**Density of states near the Fermi level, distance to the site's neighbours and change in volume per atom calculated for point defects in crystals that contain germanium**

For 18 point defects in crystals that contain germanium, the density of states near the Fermi level, distance to the site's neighbours and change in volume per atom were obtained from PBEsol calculations carried out in VASP, and the results are compiled below.

\begin{tabular}{lrrrrr}
\hline
crystal & crystal structure & defect & DOS within 0.4 eV of the Fermi level (states/eV per atom) & mean distance to neighbours (Å) & change in volume (\%) \\
\hline
PdPtSiGe & Pmn2\_1 & 25\% Bi & 0.33 & 2.87 & 6.747 \\
Ni2Pd4Ge3 & Amm2 & 25\% Li & 0.22 & 2.56 & -3.218 \\
SiGePbC & P3m1 & 25\% Sb & 0.25 & 2.56 & 4.479 \\
TiTa2Si3Ge3 & C2 & 16.7\% Hf & 0.27 & 2.76 & 1.083 \\
Si3GeSnC3 & P3m1 & Ga-doped, cell of 32 atoms & 0.15 & 2.29 & -0.442 \\
CoNiSiGe & Pmn2\_1 & 25\% Ga & 0.36 & 2.60 & 4.461 \\
WSiGe & I4mm & Ga-doped, cell of 27 atoms & 0.21 & 2.67 & 0.004 \\
TiTaSi2Ge2 & C2 & 25\% In & 0.30 & 2.83 & 5.392 \\
LaCrGe3 & P6\_3/mmc & 16.7\% W & 0.43 & 2.56 & 1.157 \\
Hf4Co7Ge6 & Im-3m & Al-doped, cell of 34 atoms & 0.56 & 2.57 & 2.190 \\
NiPdSiGe & Pmm2 & 25\% Sn & 0.30 & 2.69 & 3.310 \\
Sc4Co7Ge6 & Im-3m & 16.7\% Si & 0.61 & 2.35 & -0.896 \\
AlMoGe & P3\_212 & Ga-doped, cell of 27 atoms & 0.47 & 2.71 & 0.151 \\
Si2GeC & P-4m2 & 25\% Al & 0.15 & 2.05 & 1.898 \\
Si2GeC2 & R3m & 25\% In & 0.13 & 2.13 & 10.266 \\
Ge3Sn & P3m1 & As-doped, cell of 36 atoms & 0.16 & 2.62 & 0.277 \\
Si7Ge & R-3m & As-doped, +0.8\% biaxial strain in the (0001) plane, cell of 32 atoms & 0.45 & 2.57 & 0.159 \\
Si3Ge3SnC & Pm & 8.33\% As & 0.19 & 2.49 & 0.348 \\
\hline
\end{tabular}

The changes in volume per atom range from −3.218 % for Ni2Pd4Ge3 with 25% Li to 10.266 % for Si2GeC2 with 25% In. A clear connection between distance to the site's neighbours and change in volume per atom cannot be established from these data. Ni2Pd4Ge3 with 25% Li and Al-doped Hf4Co7Ge6 have nearly the same distance to the site's neighbours (2.56 Å and 2.57 Å) but clearly different changes in volume per atom (−3.218 % and 2.190 %). Averaged over the 12 crystals that contain silicon, the change in volume per atom amounts to 3.142 %. The average over the rest of the table is −0.057 %.